For 9 aluminium-doped crystals that contain carbon, density of states near the Fermi level and substitution energy were calculated with PBEsol, using GPAW 26.7.0. The results are collected below.

```
crystal  crystal structure                      defect  DOS within 0.4 eV of the Fermi level (states/eV per atom)  substitution energy (eV)
Si5Ge4C                R3m  Al-doped, cell of 30 atoms                                                       0.13                       0.5
Ge3C                 P-4m2  Al-doped, cell of 32 atoms                                                       0.13                      -0.7
Si6Ge5C               P3m1  Al-doped, cell of 36 atoms                                                       0.12                       0.5
Si3Ge4C                R3m  Al-doped, cell of 32 atoms                                                       0.12                      -1.2
Ge7SnC4                 Cm  Al-doped, cell of 36 atoms                                                       0.12                      -1.0
Si7C                   R3m  Al-doped, cell of 32 atoms                                                       0.18                      -1.2
Si4GeC3               Pmm2  Al-doped, cell of 32 atoms                                                       0.07                      -1.0
Si2GeC              Pmn2_1  Al-doped, cell of 32 atoms                                                       0.14                      -1.0
Ti3SiC2           P6_3/mmc  Al-doped, cell of 48 atoms                                                       0.29                       0.5
```

The highest density of states near the Fermi level belongs to Al-doped Ti3SiC2 with 0.29 states/eV per atom, the lowest density of states near the Fermi level to Al-doped Si4GeC3 with 0.07 states/eV per atom. Compared crystal by crystal, density of states near the Fermi level and substitution energy follow no recognizable pattern. All defects are treated as neutral. Their energies refer to exchange of atoms with the pure elements.